# Band gap, effective electron mass and effective hole mass of crystals that contain hafnium

The following 11 crystals that contain hafnium are listed with their band gap, effective electron mass and effective hole mass, as calculated with optB88-vdW in the program VASP. Before these calculations, the structures were relaxed with a different method, PBEsol. The mean atomic mass follows from the formula alone and does not come from the calculations.

| crystal | band gap (eV) | electron mass (mₑ) | mean atomic mass (u) | hole mass (mₑ) |
|---|---|---|---|---|
| Hf2TiSnO8 (Immm) | 1.9 | 0.77 | 54 | 1.910 |
| Hf2SnO6 (P-3m1) | 2.7 | 0.63 | 64 | 0.992 |
| Hf2TiO6 (P-3m1) | 1.9 | 1.99 | 56 | 0.726 |
| ZrHfPb2O6 (I4/m) | 2.2 | 0.31 | 78 | 0.770 |
| ZrHf2O6 (P-3m1) | 3.6 | 0.97 | 60 | 0.731 |
| BaHfAl2O6 (P4/mmm) | 2.1 | 0.57 | 47 | 2.045 |
| ZrHfSn2O8 (P-1) | 2.7 | 0.42 | 53 | 1.754 |
| Zr2HfSnO8 (P-1) | 2.7 | 0.56 | 51 | 1.869 |
| ZrHfTiGeO8 (Pm) | 1.9 | 0.93 | 43 | 1.877 |
| Hf3SiO8 (C2/m) | 2.8 | 0.71 | 58 | 2.511 |
| HfCdB2O6 (R-3) | 4.1 | 0.60 | 41 | 1.186 |

In this table, the band gap and the effective electron mass show no clear relation to each other. Of the crystals listed, 3 contain titanium. Their mean band gap is 1.9 eV, while that of the others is 2.9 eV.